# Point defects in crystals that contain selenium: calculated distance to the site's neighbours, change in volume per atom, substitution energy and maximum gap near the Fermi level

The table below lists the distance to the site's neighbours, change in volume per atom, substitution energy and maximum gap near the Fermi level of 7 point defects in crystals that contain selenium, all calculated with rev-vdW-DF2 in VASP 6.6.1.

```
crystal    crystal structure                                                               defect  mean distance to neighbours (Å)  change in volume (%)  substitution energy (eV)  max. gap near the Fermi level (eV)
WMoTe3Se               P-3m1                                           Bi-doped, cell of 36 atoms                           2.8835                   0.0                       1.4                               0.385
MoTeSe                 P-3m1  P-doped, +1.2% biaxial strain in the (0001) plane, cell of 24 atoms                           2.4291                  -2.1                       0.4                               0.334
PbSe                    Cmcm                                           Bi-doped, cell of 24 atoms                           3.2242                   1.7                       2.0                               0.315
WMoTe2Se2              P-6m2                                           Nb-doped, cell of 24 atoms                           2.6025                   0.0                      -1.3                               0.415
SnSe2              CdI2 type                                           Pd-doped, cell of 27 atoms                           2.5575                  -1.9                       0.2                               0.381
WSeS                   P-6m2                                           Mo-doped, cell of 24 atoms                           2.4315                  -0.1                      -0.2                               0.769
ZrSnSeS3                P3m1                                            I-doped, cell of 24 atoms                           2.9642                   1.5                       0.0                               0.476
```

The change in volume per atom spans a range from -2.1 % for P-doped MoTeSe to 1.7 % for Bi-doped PbSe. Crystals with a larger distance to the site's neighbours mostly show a larger change in volume per atom too, even if a few do not follow this pattern. One exception is Pd-doped SnSe2: its distance to the site's neighbours of 2.5575 Å is larger than that of Mo-doped WSeS (2.4315 Å), but its change in volume per atom, -1.9 %, is smaller than the -0.1 % of Mo-doped WSeS. Compare P-doped MoTeSe and Mo-doped WSeS: the distance to the site's neighbours is 2.4291 Å and 2.4315 Å, nearly identical, whereas the change in volume per atom is -2.1 % and -0.1 %. Defect energies are for neutral defects, with atoms exchanged with the pure elements.